### Table of defect formation energy, maximum shift of a host atom and gap between filled and empty levels for point defects in crystals that contain germanium

The table lists defect formation energy, maximum shift of a host atom and gap between filled and empty levels for 12 point defects in crystals that contain germanium. All values were calculated with r2SCAN+D3(BJ)-ATM in the unnamed code.

```
crystal,crystal structure,defect,defect formation energy (eV),max. shift of a host atom (Å),gap between filled and empty levels (eV)
GeSn3O8,C2/m,"O vacancy (site 1 of 3), cell of 35 atoms",4.68,0.40,1.6
GeO2,P3_221,"O vacancy, cell of 26 atoms",3.41,0.34,4.2
Sr3GeO5,P-43m,"Ge vacancy, cell of 35 atoms",10.37,0.32,1.3
CuIrGeS4,Imma,"S-on-Ir antisite, cell of 28 atoms",4.12,0.15,0.0
CuGeF6,P-1,"Cu vacancy, cell of 31 atoms",5.33,0.28,0.0
Si3GeSn2N8,Pm,"N vacancy (site 3 of 8), cell of 27 atoms",3.90,0.15,0.0
SiGeSn2O8,P2,"Ge-on-Si antisite, cell of 48 atoms",3.02,0.09,3.0
SiGe9,I-4,"Ge-on-Si antisite, cell of 40 atoms",-0.03,0.04,0.6
SiGe4SnN8,I-4,"Ge vacancy, cell of 27 atoms",7.85,0.24,0.5
InAgGeSe4,I-4,"Ag vacancy, cell of 34 atoms",1.30,0.20,0.0
Ge3Sn,Pmn2_1,"Sn interstitial, cell of 33 atoms",2.85,1.67,0.0
ScInSiGeO7,P1,"Li interstitial, cell of 34 atoms",0.07,0.56,0.0
```

The Ge vacancy in Sr3GeO5 has the highest defect formation energy in the table, 10.37 eV. The Ge-on-Si antisite in SiGe9 has the lowest defect formation energy, -0.03 eV. Sorting by defect formation energy does not put the gap between filled and empty levels in any clear order. Defect energies are for neutral defects, with atoms exchanged with the pure elements.